The table lists density of states near the Fermi level and surface energy for 12 films with (111) faces. All values were obtained from PBE calculations in Quantum ESPRESSO 7.5.

```
crystal        crystal structure    film  DOS within 0.2 eV of the Fermi level (states/eV per atom)  surface energy (J/m²)
Nb(111)                      bcc   4.8 Å                                                       0.93                    2.4
Ru(111)                      fcc  17.6 Å                                                       1.24                    2.3
GaFe3(111)            Cu3Au type   8.4 Å                                                       0.89                    1.8
Zr3Al(111)            Cu3Au type   5.1 Å                                                       2.01                    1.7
Ti3Ag(111)            Cu3Au type   9.5 Å                                                       1.68                    1.7
ZnPt3(111)            Cu3Au type   9.1 Å                                                       1.03                    1.4
TiH2(111)               fluorite   5.1 Å                                                       0.69                    1.3
NiSi2(111)              fluorite   9.4 Å                                                       0.36                    1.0
Au(111)                      fcc  14.5 Å                                                       0.30                    0.8
In2Au(111)          antifluorite   7.7 Å                                                       0.48                    0.5
Sn(111)                      fcc  11.2 Å                                                       0.56                    0.3
Cs2MoCl6(111)              Fm-3m  12.2 Å                                                       0.79                    0.1
```

Where the surface energy is higher, the density of states near the Fermi level is usually higher too. For NiSi2(111) and Cs2MoCl6(111), the trend is reversed: 1.0 J/m² against 0.1 J/m² in surface energy, but 0.36 states/eV per atom against 0.79 states/eV per atom in density of states near the Fermi level, so the density of states near the Fermi level of NiSi2(111) is lower. We find the lowest density of states near the Fermi level for Au(111), 0.30 states/eV per atom, and the highest for Zr3Al(111), 2.01 states/eV per atom.